## Results for films with (11-20) faces: surface energy and mean nearest-neighbour distance

Listed below are the calculated surface energy and mean nearest-neighbour distance of 12 films with (11-20) faces. All values come from MACE-MPA-0 calculations carried out in MACE.

| crystal | crystal structure | film | surface energy (J/m²) | mean nearest-neighbour distance (Å) |
|---|---|---|---|---|
| TaFeN2(11-20) | P-6m2 | 8.8 Å | 0.73 | 1.99 |
| Al4AsP3(11-20) | R3m | 7.9 Å | 0.76 | 2.35 |
| ZnBeO2(11-20) | P3m1 | 7.4 Å | 0.60 | 1.69 |
| MgZnSe2(11-20) | P3m1 | 10.4 Å | 0.36 | 2.48 |
| Ge2TeSe(11-20) | R3m | 8.2 Å | 0.18 | 2.66 |
| CeTiS2(11-20) | R-3m | 7.5 Å | 0.78 | 2.49 |
| NbAlN2(11-20) | R-3m | 7.2 Å | 2.11 | 2.04 |
| GaAlP2(11-20) | P3m1 | 7.8 Å | 0.72 | 2.33 |
| InCuO2(11-20) | R-3m | 9.9 Å | 0.82 | 1.93 |
| Co2Cu(11-20) | CdI2 type | 4.9 Å | 2.15 | 2.40 |
| Al3Rh(11-20) | P-6m2 | 4.4 Å | 1.35 | 2.51 |
| WMoN2(11-20) | P3m1 | 8.7 Å | 1.30 | 2.00 |

Within this table, the mean nearest-neighbour distance and the surface energy appear to be unrelated. The highest surface energy in the table belongs to Co2Cu(11-20), at 2.15 J/m², and the lowest to Ge2TeSe(11-20), at 0.18 J/m².